Mean nearest-neighbour distance, band gap and density of crystals that contain oxygen

Calculated mean nearest-neighbour distance, band gap and density of 9 crystals that contain oxygen are given below. Method: PBE+U. Program: the unnamed code. The column of mean atomic mass follows directly from each formula.

| crystal | structure | mean nearest-neighbour distance (Å) | band gap (eV) | mean atomic mass (u) | density (g/cm³) |
|---|---|---|---|---|---|
| NbRuO4 | Cmmm | 2.0144 | 0.00 | 43 | 6.231 |
| Sr2TiTaO6 | P4/mmm | 2.1526 | 0.00 | 50 | 6.423 |
| HfGeO4 | Cmmm | 1.9596 | 1.50 | 53 | 7.697 |
| LiLaZrTiO6 | P2/m | 2.1018 | 2.31 | 38 | 4.978 |
| Li2O | Pn-3m | 1.8044 | 2.72 | 10 | 1.371 |
| SrCaZr2O6 | Cmmm | 2.1916 | 3.27 | 41 | 4.873 |
| BaSrZr2O6 | R3m | 2.2269 | 3.30 | 50 | 5.628 |
| CaZnC2O6 | R-3 | 1.4894 | 4.04 | 23 | 3.355 |
| MgO | rock salt | 2.1272 | 4.45 | 20 | 3.476 |

Mean atomic mass and density tend to rise together: where mean atomic mass is higher, density is mostly higher. SrCaZr2O6 and LiLaZrTiO6 depart from this. The mean atomic mass of SrCaZr2O6 is higher (41 u against 38 u), but its density is lower (4.873 g/cm³ against 4.978 g/cm³). Density in g/cm³ is 1.6605 times the mean atomic mass in u divided by the volume per atom in Å³.

These calculations do not show whether all of these crystals can be made. Some exist only on paper.